Results for crystals that contain caesium, mean nearest-neighbour distance and effective electron mass

Here are calculated values for 10 crystals that contain caesium, covering mean nearest-neighbour distance and effective electron mass, obtained with TPSS using VASP.

| crystal | mean nearest-neighbour distance (Å) | electron mass (mₑ) |
|---|---|---|
| Cs2CaV4O12 (P4/mmm) | 1.904 | 2.3 |
| Cs2SrV4O12 (P4/mmm) | 1.915 | 2.5 |
| Cs2BaV4O12 (P4/mmm) | 1.928 | 2.6 |
| Cs2PtC2 (P-3m1) | 2.249 | 0.3 |
| Cs3SbAsCl9 (P3m1) | 2.799 | 0.8 |
| Cs2CdHgCl6 (Fm-3m) | 2.884 | 0.2 |
| CsRbAgSbCl6 (F-43m) | 2.900 | 0.4 |
| Cs3SbAsI9 (P3m1) | 3.177 | 0.3 |
| CsLiTe (P4/nmm) | 3.208 | 0.4 |
| CsGeI3 (cubic perovskite) | 3.253 | 0.1 |

The mean nearest-neighbour distance is largest for CsGeI3, at 3.253 Å, and smallest for Cs2CaV4O12, at 1.904 Å. The effective electron mass and the mean nearest-neighbour distance broadly run against each other here: where the first is larger, the second is usually smaller. This does not hold for CsLiTe and Cs2CdHgCl6: the effective electron mass of CsLiTe is larger (0.4 mₑ compared with 0.2 mₑ), but its mean nearest-neighbour distance is larger, 3.208 Å against 2.884 Å. Along Cs2CaV4O12 1.904 Å, Cs2SrV4O12 1.915 Å, Cs2BaV4O12 1.928 Å, where a single element is replaced by the next one down its group, the mean nearest-neighbour distance grows steadily.